Unnamed-code calculations with r2SCAN give the Debye temperatures listed here for 7 crystals of two elements. Unlike the other columns, mean atomic mass needs no calculation beyond the formula.

```
crystal	structure	elastic Debye temperature (K)	mean atomic mass (u)
ZrB2	P6/mmm	942.46	37.61
NbO2	I4_1/a	578.88	41.63
Co2B	antifluorite	432.49	42.89
ZrN	NiAs type	662.38	52.62
YMg	P-6m2	186.19	56.61
MoAs	NiAs type	486.63	85.44
La3In	Cu3Au type	175.02	132.89
```

The Debye temperature is highest for ZrB2, at 942.46 K, and lowest for La3In, at 175.02 K. The mean atomic mass and the Debye temperature tend to move in opposite directions: a higher mean atomic mass mostly comes with a lower Debye temperature. Compare ZrN and NbO2: the mean atomic mass is higher for ZrN (52.62 u, against 41.63 u), but the Debye temperature is higher (662.38 K, against 578.88 K).